Elastic constant C12, elastic constant C13, elastic constant C11 and mean nearest-neighbour distance of crystals of three elements

Recorded below are the elastic constant C12, elastic constant C13, elastic constant C11 and mean nearest-neighbour distance of 6 crystals of three elements. Every value was calculated with PBE+D3(BJ) using VASP.

```
crystal          C12 (GPa)  C13 (GPa)  C11 (GPa)  mean nearest-neighbour distance (Å)
PtSnS4 (P3m1)           46       18.2      157.6                                2.482
ZrGeTe (P4/nmm)         69       70.7      168.1                                2.844
Mo3SnS8 (P-6m2)         57       11.6      197.3                                2.447
LiPO3 (R3m)             28      −10.5       55.5                                1.561
Be2PI (P3m1)            43        4.5      145.7                                2.178
GeSeS (P6_3mc)          48       13.4      124.6                                2.481
```

No crystal in the table exceeds ZrGeTe in mean nearest-neighbour distance (2.844 Å), and none falls below LiPO3 (1.561 Å). Without exception, a crystal that ranks higher in elastic constant C13 also ranks higher in mean nearest-neighbour distance.